### Computed mean nearest-neighbour distance and band gap of selected crystals that contain hafnium

Using SIESTA 5.4.2 at the WC level, we calculated the mean nearest-neighbour distance and band gap of 13 crystals that contain hafnium. The values are listed below. The mean atomic mass is determined by the formula and does not depend on the calculations.

| crystal | mean atomic mass (u) | mean nearest-neighbour distance (Å) | band gap (eV) |
|---|---|---|---|
| Zr2HfGeO8 (Cm) | 47 | 1.9896 | 3.35 |
| HfTiO4 (Pmc2_1) | 48 | 1.8920 | 2.87 |
| Sr2HfTiO6 (I4/m) | 50 | 2.0968 | 2.72 |
| Zr2HfTiS4O4 (C2) | 50 | 2.0981 | 0.56 |
| Hf2TiNbO8 (I-42m) | 52 | 1.9779 | 0.18 |
| HfTiS4 (P2_12_12) | 59 | 2.3845 | 0.22 |
| HfBeSi (P6_3/mmc) | 72 | 2.3441 | 0.00 |
| Hf3N2O3 (Cmc2_1) | 76 | 2.0546 | 3.23 |
| ZrHfSi2 (P2_1/m) | 81 | 2.5860 | 0.00 |
| Hf2CN (Pnnm) | 96 | 2.2680 | 0.00 |
| Hf4CN3 (Pm-3m) | 96 | 2.2672 | 0.00 |
| Hf2TaC (Imm2) | 137 | 2.2897 | 0.00 |
| HfPt2 (I4/mmm) | 190 | 2.7866 | 0.00 |

Of the crystals in the table, 6 contain oxygen. Their mean band gap is 2.15 eV, whereas that of the rest is 0.03 eV. Crystals with a higher mean atomic mass tend to have a smaller band gap, although the trend is not perfect. Compare Hf3N2O3 with Zr2HfTiS4O4: Hf3N2O3 has the higher mean atomic mass (76 u against 50 u) but the larger band gap (3.23 eV against 0.56 eV).